The table lists refractive index and density for 8 crystals of space group P-4m2, calculated with PBE in the unnamed code.

```
crystal	long-wavelength refractive index	density (g/cm³)
AlInP2	3.07	3.608
Al2GaInP4	3.07	3.396
CdZnS2	2.47	4.379
Al2GaInN4	2.41	5.039
Be2SeS	2.37	3.374
Cs2Pb2I3Cl3	2.13	4.254
Cs3RbPt2Cl12	1.72	3.719
Cs2Sr2I3Cl3	1.68	3.336
```

Refractive index and density show no clear relation in this table. Mean refractive index: 1.84 for the 3 crystals that contain chlorine, 2.68 for the rest. Al2GaInN4 and Be2SeS have nearly the same refractive index (2.41 and 2.37) but a clearly different density (5.039 g/cm³ and 3.374 g/cm³).

These calculations do not show whether all of these crystals can be made. Some exist only on paper.